**Results for films with (101) faces: density of states near the Fermi level and work function**

Listed below are the density of states near the Fermi level and work function of 12 films with (101) faces, each of them calculated at the PBEsol level with SIESTA 5.4.2. The calculations start from crystal structures that had already been relaxed with r2SCAN.

| crystal | crystal structure | film | DOS within 0.2 eV of the Fermi level (states/eV per atom) | work function (eV) |
|---|---|---|---|---|
| VO2(101) | P4_2/mnm | 11.9 Å | 0.4 | 4.8 |
| TiNiSi4(101) | P4/mmm | 6.3 Å | 0.4 | 4.8 |
| NiPdSn4(101) | P4/mmm | 11.0 Å | 0.5 | 4.2 |
| NiRuSi4(101) | P4/mmm | 9.5 Å | 0.5 | 5.0 |
| CoCuSn4(101) | P4/mmm | 7.2 Å | 0.6 | 4.2 |
| BaRu2As2(101) | I4/mmm | 11.8 Å | 0.7 | 3.9 |
| Al5Co4Ru(101) | P4/mmm | 11.2 Å | 0.7 | 3.9 |
| TlNi2S2(101) | I4/mmm | 3.6 Å | 0.7 | 4.4 |
| V5S4(101) | I4/m | 5.9 Å | 0.7 | 3.5 |
| LaNi2As2(101) | I4/mmm | 11.4 Å | 0.7 | 4.4 |
| Ti2N(101) | rutile | 5.1 Å | 1.1 | 2.6 |
| Ba2LuCu3O6(101) | P4/mmm | 3.6 Å | 1.1 | 3.6 |

The largest work function in the table is found for NiRuSi4(101), namely 5.0 eV, and the smallest for Ti2N(101), namely 2.6 eV. Broadly speaking, the density of states near the Fermi level falls as the work function rises in this set, so that crystals with a larger work function mostly show a lower density of states near the Fermi level. An exception can be seen in TlNi2S2(101) compared with NiPdSn4(101), since TlNi2S2(101) has a larger work function (4.4 eV as opposed to 4.2 eV) but a higher density of states near the Fermi level (0.7 states/eV per atom as opposed to 0.5 states/eV per atom). A further exception is found for LaNi2As2(101) and CoCuSn4(101). Of the two, LaNi2As2(101) has the larger work function (4.4 eV against 4.2 eV), yet its density of states near the Fermi level of 0.7 states/eV per atom is higher than the 0.6 states/eV per atom of CoCuSn4(101). Averaging the work function separately gives 4.6 eV for the 5 crystals that contain nickel and 3.8 eV for the rest of the table.